This table collects calculated maximum shift of a host atom and gap between filled and empty levels for 13 oxygen vacancies, obtained with r2SCAN in VASP.

```
crystal,crystal structure,defect,max. shift of a host atom (Å),gap between filled and empty levels (eV)
Al2SiO5,Pnma,"O vacancy (next to 1 Al and 1 Si), cell of 31 atoms",0.3,5.233
LuScTa2O8,P2,"O vacancy (next to 1 Lu, 1 Sc and 1 Ta), cell of 23 atoms",0.1,1.235
LiHO,–,"O vacancy, sheet, cell of 23 atoms",1.0,4.017
SnSiO4,Pc,"O vacancy (site 3 of 4), cell of 23 atoms",0.5,3.668
HfTiO4,P2_1/m,"O vacancy (next to 2 Hf and 1 Ti), cell of 23 atoms",0.1,0.864
Mg4ZnO5,C2/m,"O vacancy (next to 5 Mg and 1 Zn), cell of 29 atoms",0.5,3.410
YTaO4,I-4m2,"O vacancy (next to 2 Ta), cell of 29 atoms",0.1,0.173
Ta2O5,Cm,"O vacancy (site 8 of 11), cell of 41 atoms",0.2,1.759
ZrO2,P4_2/mnm,"O vacancy, cell of 23 atoms",0.1,0.956
ZnCr2O4,I4_1/amd,"O vacancy, cell of 27 atoms",0.3,1.714
HfO2,P4_2/nmc,"O vacancy, cell of 23 atoms",0.1,1.713
Rb3CuO2,P2_1/c,"O vacancy (6-fold site), cell of 23 atoms",0.2,1.217
HfSiO4,I4_1/amd,"O vacancy, cell of 35 atoms",0.2,3.512
```

The maximum shift of a host atom generally follows the gap between filled and empty levels: a larger gap between filled and empty levels mostly comes with a larger maximum shift of a host atom. Against this tendency, the O vacancy in HfSiO4 combines a larger gap between filled and empty levels than the O vacancy in ZnCr2O4 (3.512 eV against 1.714 eV) with a maximum shift of a host atom that is smaller (0.2 Å against 0.3 Å). The gap between filled and empty levels ranges from 0.173 eV for the O vacancy in YTaO4 to 5.233 eV for the O vacancy in Al2SiO5.